**Table of electron affinity, band gap and ionisation energy for films that contain selenium**

Using VASP 6.6.1 with r2SCAN, the electron affinity, band gap and ionisation energy were computed for 9 films that contain selenium. The table below summarises the results. Relaxation of the crystal structures had been carried out beforehand with PBEsol.

| crystal | crystal structure | film | electron affinity (eV) | band gap (eV) | ionisation energy (eV) |
|---|---|---|---|---|---|
| MgZnSe2(11-20) | – | 10 Å, Se at the surface | 3.37 | 2.890 | 6.26 |
| GaAgSe2(110) | I-42d | 4.2 Å | 3.66 | 2.597 | 6.25 |
| Cd5TeSe2S2(100) | Imm2 | 6.4 Å | 3.85 | 2.026 | 5.88 |
| Zn3CdHgSe5(100) | Imm2 | 4.1 Å | 3.60 | 2.062 | 5.66 |
| Zn6Te5Se(100) | C2 | 6.4 Å | 3.64 | 1.901 | 5.54 |
| CdPbSe2(100) | Pmn2_1 | 6.1 Å | 4.10 | 0.963 | 5.06 |
| Zn3Hg3Te2Se4(100) | – | 11 Å, Te at the surface | 4.24 | 0.790 | 5.03 |
| Pb3TeSe2(010) | P2_1/m | 6.6 Å | 3.99 | 0.651 | 4.64 |
| Pb2SeS(110) | P4/mmm | 6.0 Å | 2.70 | 1.783 | 4.49 |

The band gap ranged from 0.651 eV for Pb3TeSe2(010) to 2.890 eV for MgZnSe2(11-20). A larger band gap was usually found in the crystals whose ionisation energy was higher. Compared with Pb2SeS(110), Zn3Hg3Te2Se4(100) had a higher ionisation energy, 5.03 eV against 4.49 eV, and yet a smaller band gap, 0.790 eV against 1.783 eV, contrary to the tendency.